Crystals that contain arsenic: estimated Vickers hardness and refractive index at 589 nm

The calculations used PBEsol in VASP 6.6.1 and cover 7 crystals that contain arsenic. For each, the table gives the estimated Vickers hardness and refractive index at 589 nm.

```json
[
  {"crystal": "Al6As5N (P31m)", "estimated Vickers hardness (GPa)": 6.49, "refractive index at 589 nm": 3.772},
  {"crystal": "BAs (zinc blende)", "estimated Vickers hardness (GPa)": 19.30, "refractive index at 589 nm": 3.471},
  {"crystal": "B2AsP (P-4m2)", "estimated Vickers hardness (GPa)": 21.71, "refractive index at 589 nm": 3.408},
  {"crystal": "In3SbAsP (Pm)", "estimated Vickers hardness (GPa)": 3.81, "refractive index at 589 nm": 3.865},
  {"crystal": "AlAs (wurtzite)", "estimated Vickers hardness (GPa)": 5.74, "refractive index at 589 nm": 3.772},
  {"crystal": "GaInSbAs (Pmm2)", "estimated Vickers hardness (GPa)": 4.17, "refractive index at 589 nm": 3.835},
  {"crystal": "GaAs (wurtzite)", "estimated Vickers hardness (GPa)": 6.46, "refractive index at 589 nm": 4.398}
]
```

On the whole, the estimated Vickers hardness and the refractive index at 589 nm move in opposite directions, with a higher estimated Vickers hardness mostly matching a lower refractive index at 589 nm. The tendency does not hold for GaAs and GaInSbAs. Although GaAs has a higher estimated Vickers hardness, 6.46 GPa compared with 4.17 GPa, its refractive index at 589 nm of 4.398 is higher than the 3.835 of GaInSbAs. GaAs shows the highest refractive index at 589 nm, 4.398. At the other end, B2AsP has the lowest refractive index at 589 nm, 3.408.